### Point defects in crystals that contain sulfur: gap between filled and empty levels and outward shift of the neighbours

Here are 8 point defects in crystals that contain sulfur. For each one the table gives the gap between filled and empty levels and outward shift of the neighbours. These are calculated values, from r2SCAN runs in the unnamed code.

\begin{tabular}{lrrrr}
\hline
crystal & crystal structure & defect & gap between filled and empty levels (eV) & mean outward shift of neighbours (Å) \\
\hline
MgZnCd2S4 & Pm & S vacancy (next to 3 Cd and 1 Mg), cell of 31 atoms & 2.5 & -0.136 \\
Mg2SnS3 & Immm & S vacancy (site 1 of 2), cell of 29 atoms & 0.7 & 0.034 \\
ZrHfTeS3 & – & S-on-Te antisite, sheet, cell of 36 atoms & 0.5 & -0.027 \\
La3SO3 & R-3 & S vacancy, cell of 27 atoms & 0.3 & -0.012 \\
Hf3SnSe2S6 & – & Se-on-S antisite (next to 2 Hf and 1 Sn), sheet, cell of 36 atoms & 0.3 & 0.014 \\
KBiS2 & R-3m & Bi-on-S antisite, cell of 28 atoms & 0.0 & 0.165 \\
MgIn2S4 & spinel & In-on-Mg antisite, cell of 28 atoms & 0.0 & 0.031 \\
Sn3Te2S & P-3m1 & Te-on-S antisite, cell of 24 atoms & 0.0 & 0.139 \\
\hline
\end{tabular}

Compare the gap between filled and empty levels with the outward shift of the neighbours. In most cases the crystal whose gap between filled and empty levels is larger has the smaller outward shift of the neighbours. The S vacancy in Mg2SnS3 is an exception. Its gap between filled and empty levels is larger than that of the S vacancy in La3SO3 (0.7 eV against 0.3 eV). Yet its outward shift of the neighbours is larger: 0.034 Å against -0.012 Å. For the 3 crystals that contain magnesium, the gap between filled and empty levels averages 1.1 eV. For all the others it averages 0.2 eV.